# A table of ionisation energy and maximum atomic spin moment for films that contain oxygen

Below are the ionisation energy and maximum atomic spin moment of 9 films that contain oxygen, obtained from HSE06 calculations in the unnamed plane-wave code. All structures were first relaxed with r2SCAN and then used for these calculations.

| crystal | crystal structure | film | ionisation energy (eV) | max. spin moment of an atom (μB) |
|---|---|---|---|---|
| Ba3IrO6(010) | C2/m | 12.0 Å | 4.81 | 1.451 |
| TaCrO4(110) | I4_1md | 4.6 Å | 7.84 | 2.385 |
| CaVO3(100) | Pnma | 10.6 Å | 4.86 | 1.431 |
| Nb2Cu3O8(010) | P-1 | 14.4 Å | 2.82 | 0.760 |
| Mg4NiO5(100) | C2/m | 8.6 Å | 4.05 | 1.675 |
| Sr2FeCuSO3(100) | P4/nmm | 7.7 Å | 4.02 | 4.048 |
| Sr2FeO3(001) | Immm | 12.4 Å | 2.39 | 3.529 |
| Ba2FeBiO6(110) | Fm-3m | 8.7 Å | 5.76 | 4.136 |
| VO2(100) | Pnma | 4.6 Å | 7.10 | 0.855 |

Ranked by maximum atomic spin moment, the crystals show no orderly sequence in ionisation energy. Of the crystals listed, 3 contain iron. Their maximum atomic spin moment averages 3.904 μB, that of the others 1.426 μB. No crystal in the table exceeds Ba2FeBiO6(110) in maximum atomic spin moment, at 4.136 μB, and none falls below Nb2Cu3O8(010), at 0.760 μB.